Crystals that contain copper: elastic constant C13, bulk modulus and Fermi velocity

The table lists the elastic constant C13, bulk modulus and Fermi velocity of 10 crystals that contain copper, calculated with PBEsol in the unnamed code.

```
crystal	structure	C13 (GPa)	bulk modulus (GPa)	mean Fermi velocity (×10⁵ m/s)
AlCuIr2	P3m1	134	239.81	2.85
CoCuRhMo	I-4m2	202	259.97	3.02
Ti2GaCu	I4/mmm	127	137.15	3.19
Ta2CuRu	I4/mmm	192	234.00	4.77
CuRu3	P-6m2	159	277.80	5.19
AlNiCu2	P4/mmm	139	170.33	5.54
LiCu2	CdI2 type	33	92.49	9.37
LiCu2	P6/mmm	26	88.83	9.90
CuAgSn2	P-3m1	56	82.07	10.71
CuAg	WC type	94	136.06	11.01
```

In general, the bulk modulus is higher where the elastic constant C13 is higher, although the trend is not strict. The tendency does not hold for CoCuRhMo compared with CuRu3. Although the elastic constant C13 of CoCuRhMo is higher, 202 GPa as opposed to 159 GPa, its bulk modulus of 259.97 GPa is lower than the 277.80 GPa of CuRu3. The bulk modulus ranges from 82.07 GPa for CuAgSn2 to 277.80 GPa for CuRu3.